Each row gives extinction coefficient at 589 nm, elastic constant C44 and longitudinal speed of sound for one of 9 crystals that contain lead. The values come from r2SCAN calculations in VASP.

\begin{tabular}{lrrr}
\hline
crystal & extinction coefficient at 589 nm & C44 (GPa) & longitudinal speed of sound (km/s) \\
\hline
PbTiO3 (cubic perovskite) & 0.0 & 109.45 & 6.4 \\
SnPbO3 (cubic perovskite) & 0.0 & 88.03 & 5.7 \\
IrPb (NiAs type) & 3.3 & 82.01 & 3.7 \\
HfPbO3 (cubic perovskite) & 0.0 & 78.48 & 5.5 \\
PbZrO3 (cubic perovskite) & 0.0 & 68.50 & 6.0 \\
MoPbO3 (cubic perovskite) & 2.3 & 36.00 & 5.5 \\
MgPbP2 (I-42d) & 1.6 & 35.66 & 4.4 \\
PbSe (rock salt) & 1.3 & 18.30 & 3.4 \\
NbPbO3 (cubic perovskite) & 0.8 & 18.30 & 5.4 \\
\hline
\end{tabular}

Splitting the table, the 6 crystals that contain oxygen average 0.5 in extinction coefficient at 589 nm. The others average 2.1. The extinction coefficient at 589 nm and the longitudinal speed of sound tend to move in opposite directions in this table. Compare MoPbO3 with PbSe. The extinction coefficient at 589 nm is 2.3 for MoPbO3 and 1.3 for PbSe. The longitudinal speed of sound is 5.5 km/s for MoPbO3 and 3.4 km/s for PbSe, so MoPbO3 has the higher longitudinal speed of sound despite its higher extinction coefficient at 589 nm.